### Crystals that contain sulfur compared by static permittivity and volume per atom

The table below holds calculated values of static permittivity and volume per atom for 13 crystals that contain sulfur. All of them come from PBE runs in Quantum ESPRESSO.

```
crystal            static relative permittivity  volume per atom (Å³)
Sc2CdS4 (I-4)                               9.1                  27.5
ZnBeS2 (P-4m2)                              8.5                  17.2
LiNbS2 (P6_3/mmc)                          15.4                  15.9
MgCd2S3 (P3m1)                              8.8                  25.1
Li4SeS (P4/mmm)                             8.1                  16.7
AlCuS2 (I-42d)                              8.7                  18.7
Li2Be2CS (P4mm)                            21.4                  10.3
Mg2SeS (P4/mmm)                            21.4                  19.4
CsCu3S2 (P-3m1)                             7.2                  28.1
CsNaS (P4/nmm)                             10.2                  31.1
Al2SeS (Pmn2_1)                             9.3                  25.5
Zn2SeS (R3m)                               10.2                  21.8
B2TeS2 (I4_1md)                             9.2                  17.1
```

The volume per atom and the static permittivity show no clear relation in this table.